# Formation energy, mean nearest-neighbour distance and band gap of crystals of 5 elements

The table lists the formation energy, mean nearest-neighbour distance and band gap of 6 crystals of 5 elements. We calculate all values with RPBE in GPAW.

```
crystal             formation energy (eV/atom)  mean nearest-neighbour distance (Å)  band gap (eV)
ScAlGaBP4 (Pm)                           −0.41                                 2.23            0.8
BaSrTiSnO6 (F-43m)                       −2.43                                 2.19            2.7
ScAlGaBP4 (P1)                           −0.40                                 2.23            0.9
ZrAlAg2BO6 (R3m)                         −1.81                                 1.81            1.0
Y2Re4Si2BC (C2/m)                        −0.47                                 2.24            0.0
K2ZrAlBO6 (R3m)                          −2.41                                 1.85            3.4
```

Y2Re4Si2BC has the largest mean nearest-neighbour distance in the table (2.24 Å), and ZrAlAg2BO6 has the smallest mean nearest-neighbour distance (1.81 Å). As a rule, the table shows a smaller mean nearest-neighbour distance for crystals whose band gap is larger. Compared with ZrAlAg2BO6, BaSrTiSnO6 goes against the trend. It has a larger band gap, 2.7 eV instead of 1.0 eV, and still its mean nearest-neighbour distance of 2.19 Å is larger than the 1.81 Å of ZrAlAg2BO6. Band gaps calculated with RPBE are usually smaller than measured ones.